Net spin moments per atom of crystals that contain mercury

This table covers 11 crystals that contain mercury. Its columns give the net spin moments per atom. The numbers come from PBEsol calculations run in FLEUR MaX-R8.1. Before these calculations, the structures were relaxed. The method used for that step was PBE. The column with the mean atomic mass needs no calculation. You can get it from the formula alone.

```
crystal            mean atomic mass (u)  net moment per atom (μB)
MnHgTe2 (P-4m2)                   127.7                     0.000
Hg3Ru9BC2 (P-3m1)                 103.1                     0.142
Mn2HgIr4Ge (R-3m)                 144.0                     1.016
GdMgHgPt (F-43m)                  144.3                     1.784
MgVHg6 (P-6m2)                    159.8                     0.391
Mn2HgPb (P4/mmm)                  129.4                     1.956
Mn2Al4NiHg (Pmmm)                  59.6                     0.528
GdZnHgPt (F-43m)                  154.6                     1.782
CoHgPb4 (I422)                    181.4                     0.212
Mn2HgGe (Pmmm)                     95.8                     1.494
V3Hg8Pd (P4/mmm)                  155.3                     0.764
```

Next, compare the mean atomic mass with the net spin moment per atom. In this table, the two show no clear relation. Let us start with the net spin moment per atom. Mn2HgPb has the largest net spin moment per atom in the table, at 1.956 μB. MnHgTe2 has the smallest, at 0.000 μB.